Listed here are 10 crystals of space group P3m1 together with their density of states near the Fermi level and density, which were obtained from PBE+D3 calculations in CP2K.

| crystal | DOS within 0.2 eV of the Fermi level (states/eV per atom) | density (g/cm³) |
|---|---|---|
| ZnGeAsP | 0.099 | 4.67 |
| AlInSbP | 0.086 | 4.43 |
| InBAs2 | 0.173 | 5.47 |
| Si2GeSnC2 | 0.124 | 4.78 |
| Ge2SnPb | 0.099 | 6.23 |
| In2PN | 0.127 | 5.48 |
| Sn2TeSeS2 | 0.241 | 5.34 |
| GaBSbP3 | 0.289 | 4.16 |
| Ga3SbAsP | 0.034 | 4.94 |
| SiSn3 | 0.084 | 4.97 |

Of all entries, GaBSbP3 has the lowest density at 4.16 g/cm³, whereas Ge2SnPb reaches 6.23 g/cm³, the highest density listed. For these entries, knowing the density does not allow the density of states near the Fermi level to be judged in any clear way. On average, crystals that contain antimony (3 of them) show a density of 4.51 g/cm³, and the others one of 5.28 g/cm³.